### Calculated maximum shift of a host atom, density of states near the Fermi level and outward shift of the neighbours of point defects in crystals that contain zirconium

VASP calculations with PBE supplied the maximum shift of a host atom, density of states near the Fermi level and outward shift of the neighbours of the 13 point defects in crystals that contain zirconium tabulated below.

```
crystal     crystal structure                                                                     defect  max. shift of a host atom (Å)  DOS within 0.4 eV of the Fermi level (states/eV per atom)  mean outward shift of neighbours (Å)
ZrHfCu2Si4               P4mm                                        Si-on-Cu antisite, cell of 32 atoms                            0.1                                                       0.23                                  0.03
ZrHfCN                    R3m  N-on-C antisite, +2% biaxial strain in the (0001) plane, cell of 28 atoms                            0.0                                                       0.26                                  0.02
Zr2CS                P6_3/mmc                                               Zr vacancy, cell of 31 atoms                            0.1                                                       0.26                                  0.12
ZrHf2CN2                 Imm2                                          N-on-C antisite, cell of 30 atoms                            0.0                                                       0.26                                  0.02
Zr4C3N                  Pm-3m                                 Zr vacancy (next to 6 C), cell of 31 atoms                            0.1                                                       0.27                                  0.08
ZrNb3B8                P6/mmm                                        Zr-on-Nb antisite, cell of 24 atoms                            0.0                                                       0.28                                  0.02
Zr2TaNbN4               P-6m2                                        Ta-on-Nb antisite, cell of 32 atoms                            0.0                                                       0.38                                 -0.01
ZrAl2                P6_3/mmc                                        Al-on-Zr antisite, cell of 36 atoms                            0.1                                                       0.41                                  0.01
ZrTiN2                 P4/mmm                                        Ti-on-Zr antisite, cell of 32 atoms                            0.0                                                       0.43                                 -0.05
ZrTa3Si2               Pmc2_1                 Ta vacancy (next to 4 Si, 7 Ta and 4 Zr), cell of 23 atoms                            0.1                                                       0.57                                  0.00
ZrRe2                P6_3/mmc                                 Re vacancy (site 2 of 2), cell of 35 atoms                            0.1                                                       0.94                                 -0.07
Zr2Ga                  I4/mcm                                               Zr vacancy, cell of 23 atoms                            0.9                                                       1.07                                 -0.04
Zr6Ga2Pt                P-62m                                        Pt-on-Ga antisite, cell of 27 atoms                            0.1                                                       1.11                                 -0.05
```

In this set the outward shift of the neighbours is largest for the Zr vacancy in Zr2CS (0.12 Å) and smallest for the Re vacancy in ZrRe2 (-0.07 Å). A larger outward shift of the neighbours goes, on the whole, with a lower density of states near the Fermi level. Compared with the Si-on-Cu antisite in ZrHfCu2Si4, the Zr vacancy in Zr2CS has a larger outward shift of the neighbours, 0.12 Å against 0.03 Å. Even so, its density of states near the Fermi level of 0.26 states/eV per atom is higher than that of the Si-on-Cu antisite in ZrHfCu2Si4, 0.23 states/eV per atom. Averaged over the 4 crystals that contain carbon, the outward shift of the neighbours is 0.06 Å, against -0.02 Å for the rest.